For 8 crystals of space group Pnma, net spin moment per atom and formation energy were computed with PBE+U, using VASP 6.6.1, and are collected below. Mean atomic mass comes from the chemical formula, not from the calculations.

```
crystal	net moment per atom (μB)	formation energy (eV/atom)	mean atomic mass (u)
SrVGeO4	0.00	-2.564	39.31
GdNiO3	1.60	-2.450	52.79
MnFeBO4	0.00	-2.234	26.51
RbNa2MnO3	0.57	-1.718	33.48
NaMnCuO2	0.00	-1.200	34.69
CoIO4	0.00	-0.941	41.64
EuNiSb	2.34	-0.634	110.80
EuSiAs	2.33	-0.533	84.99
```

Those that contain manganese, 3 in number, average a net spin moment per atom of 0.19 μB. For the other crystals the mean is 1.25 μB. There is a general tendency for a higher mean atomic mass to come with a larger net spin moment per atom. Not every pair follows the tendency. The mean atomic mass of CoIO4 is higher than that of RbNa2MnO3 (41.64 u versus 33.48 u), while its net spin moment per atom of 0.00 μB is smaller than the 0.57 μB of RbNa2MnO3.